Calculated densities of states near the Fermi level for crystals that contain titanium

Listed below are the densities of states near the Fermi level of 16 crystals that contain titanium, as calculated with WC in SIESTA. The structures used here come from an earlier relaxation with r2SCAN. Keep in mind that the mean atomic mass comes from the chemical formula, not from the calculations. A calculation of this kind doesn't tell us whether a crystal can be made. Some of the crystals listed here exist only on paper.

| crystal | structure | DOS within 0.2 eV of the Fermi level (states/eV per atom) | mean atomic mass (u) |
|---|---|---|---|
| TiW | Cmm2 | 1.369 | 115.85 |
| TiV2N | P4/nmm | 0.774 | 40.94 |
| TiSe | NiAs type | 0.676 | 63.42 |
| Ti3Al2RuN2 | P3m1 | 0.657 | 40.83 |
| TiAl4Co2 | Cm | 0.631 | 39.09 |
| Ti3V2N5 | Immm | 0.629 | 31.55 |
| TiTaSiC | R3m | 0.592 | 67.23 |
| TiMoSi2 | Pmn2_1 | 0.505 | 50.00 |
| TiTaN | P4/nmm | 0.466 | 80.94 |
| ZrTiNbN3 | I4mm | 0.416 | 45.67 |
| HfTiN2 | C2/m | 0.397 | 63.59 |
| Zr2HfTiN4 | P2/m | 0.385 | 58.10 |
| TiGe2 | Fddd | 0.366 | 64.38 |
| ZrTiSi3Ge | C2 | 0.362 | 49.33 |
| ZrHf2TiN4 | P4mm | 0.359 | 69.01 |
| Ti2TaSiC4 | P3m1 | 0.353 | 44.10 |

In this table, the density of states near the Fermi level and the mean atomic mass show no clear relation.